For 9 crystals of three elements, the band gaps were calculated at the LDA level in GPAW. The results are tabulated below. Before these calculations, all structures were relaxed with r2SCAN. The mean atomic mass was not a result of the calculations. It followed from the chemical formula.

```
crystal          structure  mean atomic mass (u)  band gap (eV)
Ga3InSb4             P-43m                101.38            0.0
GaAuS2               P-3m1                 82.70            0.0
Ru4Si3Ge                R3                 70.15            0.2
Bi2SeO2             I4/mmm                105.79            0.3
K4CdP2                R-3m                 47.25            0.7
AlAgTe2              I-42d                 97.51            1.0
Zn3CdS4              P-43m                 54.60            1.5
PbZrO3    cubic perovskite                 69.28            2.3
Al2SiO5               Pnma                 20.26            5.1
```

A pair with almost equal mean atomic mass but distinct band gap was Ru4Si3Ge and PbZrO3: 70.15 u and 69.28 u, against 0.2 eV and 2.3 eV. Crystals with a higher mean atomic mass generally had a smaller band gap. The trend did not hold for Bi2SeO2 compared with GaAuS2. Although Bi2SeO2 had the higher mean atomic mass (105.79 u versus 82.70 u), its band gap (0.3 eV) was larger than that of GaAuS2 (0.0 eV). A mean band gap of 2.6 eV was found for the 3 crystals that contain oxygen, compared with 0.6 eV for the remainder.